This page collects calculated net spin moment per atom and lattice parameter a for 7 crystals of space group P3m1 that contain bismuth. The calculations used PBE as implemented in VASP 6.6.1.

```
crystal      net moment per atom (μB)  a (Å)
LaTiBi2O6                         0.1   3.77
MnRhBiAs                          1.0   4.04
Co7Ag2Sn2Bi                       0.6   4.34
InCoAu2Bi                         0.4   4.43
YbMnCrBi2                         0.1   4.43
ScNi6Bi2                          0.1   4.99
CaFe6Bi2                          1.7   5.22
```

In this set, the net spin moment per atom does not follow the lattice parameter a in any clear way.